## Crystals of three elements compared by band gap and effective hole mass

Here we collect calculated band gap and effective hole mass for 12 crystals of three elements. The calculations used PW91 and were run in SIESTA. The mean atomic mass is included for reference. It is fixed by the formula, not computed.

| crystal | structure | band gap (eV) | mean atomic mass (u) | hole mass (mₑ) |
|---|---|---|---|---|
| ScAl3O6 | Cm | 4.097 | 22 | 4.28 |
| CaGa2Se4 | I-4 | 2.264 | 71 | 1.92 |
| Rb2HgF4 | I4/mmm | 2.238 | 64 | 0.90 |
| Na3ClO | Pm-3m | 2.119 | 24 | 1.77 |
| Sr2TiO4 | I4/mmm | 1.950 | 41 | 1.47 |
| Mg6ZnS7 | R-3m | 1.927 | 31 | 0.90 |
| GaAlP2 | R3m | 1.595 | 40 | 0.25 |
| GaInO3 | R3c | 1.244 | 47 | 1.55 |
| GeSe4C | Cc | 1.089 | 67 | 1.03 |
| LiBiTe2 | R-3m | 1.085 | 118 | 0.79 |
| InBN2 | R3m | 0.817 | 38 | 0.31 |
| TiRuO3 | R3c | 0.452 | 39 | 0.90 |

Crystals with a larger effective hole mass mostly have a larger band gap as well, though this is a tendency and not a strict rule. The trend does not hold for GaInO3 and Rb2HgF4. The effective hole mass is 1.55 mₑ for GaInO3 and 0.90 mₑ for Rb2HgF4, while the band gap is 1.244 eV and 2.238 eV respectively, so the band gap of GaInO3 is smaller. TiRuO3 is a further exception. Its effective hole mass is larger than that of GaAlP2 (0.90 mₑ against 0.25 mₑ), yet its band gap is smaller than that of GaAlP2 (0.452 eV against 1.595 eV). Of the crystals in the table, 5 contain oxygen. Their mean effective hole mass is 1.99 mₑ, while the others average 0.87 mₑ. The effective hole mass ranges from 0.25 mₑ for GaAlP2 to 4.28 mₑ for ScAl3O6. As a rule, the band gaps obtained with PW91 come out smaller than those measured.